The defect formation energy and maximum shift of a host atom of 10 sulfur interstitials were calculated with PET-OMat-S, using UPET, and are collected in the table.

```
crystal     crystal structure                                                                       defect  defect formation energy (eV)  max. shift of a host atom (Å)
Hg2TeS                 P6_3mc                                             S interstitial, cell of 33 atoms                          1.67                            0.5
LaMo6S8                   R-3                                             S interstitial, cell of 31 atoms                          1.91                            0.6
MgIn2S4                spinel                                             S interstitial, cell of 29 atoms                          1.49                            0.9
Na2S             antifluorite                                             S interstitial, cell of 49 atoms                          4.05                            1.0
Ge3TeSeS                   Cm  S interstitial, −1.5% biaxial strain in the (11-20) plane, cell of 25 atoms                          1.49                            1.0
Cd5Se2S3                  R3m                                             S interstitial, cell of 31 atoms                          1.36                            1.1
Ga3In2P3S3               Pmm2                                             S interstitial, cell of 34 atoms                          0.81                            1.3
Co3S4                   Fd-3m                                             S interstitial, cell of 29 atoms                          3.39                            1.3
ZrSiS                  P4/nmm                                             S interstitial, cell of 25 atoms                          4.62                            1.5
Mg3ZnTe2S2               Cmm2                                             S interstitial, cell of 33 atoms                          0.32                            2.0
```

The defect formation energy ranges from 0.32 eV for the S interstitial in Mg3ZnTe2S2 to 4.62 eV for the S interstitial in ZrSiS. The table reveals no consistent connection between maximum shift of a host atom and defect formation energy. For the 3 crystals that contain tellurium, the defect formation energy averages 1.16 eV. The other crystals average 2.52 eV. The defects considered carry no charge, and the energies refer to exchange of atoms with the pure elements.